## Band gaps of crystals that contain scandium

Here are 8 crystals that contain scandium with their band gaps. The values were calculated with revPBE, using GPAW. The crystal structures themselves had been relaxed beforehand with a different method, r2SCAN. The mean atomic mass column did not need any calculation, since it comes straight from the chemical formula.

```
crystal	structure	mean atomic mass (u)	band gap (eV)
ScTaN2O	Cmmm	54	1.52
Ba2ScNbO6	P4/mmm	51	0.59
ScTaO4	Cmc2_1	48	3.67
ScNbN2O	Cmmm	36	1.24
ScGa3O6	R3	35	3.54
ScGa3O6	R32	35	3.25
Ca2ScNbO6	P4/mmm	31	1.43
Sc2BN3	P3m1	24	1.73
```

ScTaO4 has the largest band gap in the table, at 3.67 eV. The smallest band gap belongs to Ba2ScNbO6, at 0.59 eV. I could not find any clear connection between the mean atomic mass and the band gap in these crystals. The 3 crystals that contain niobium have a mean band gap of 1.09 eV, the others one of 2.74 eV.

Band gaps calculated with revPBE are usually smaller than measured ones.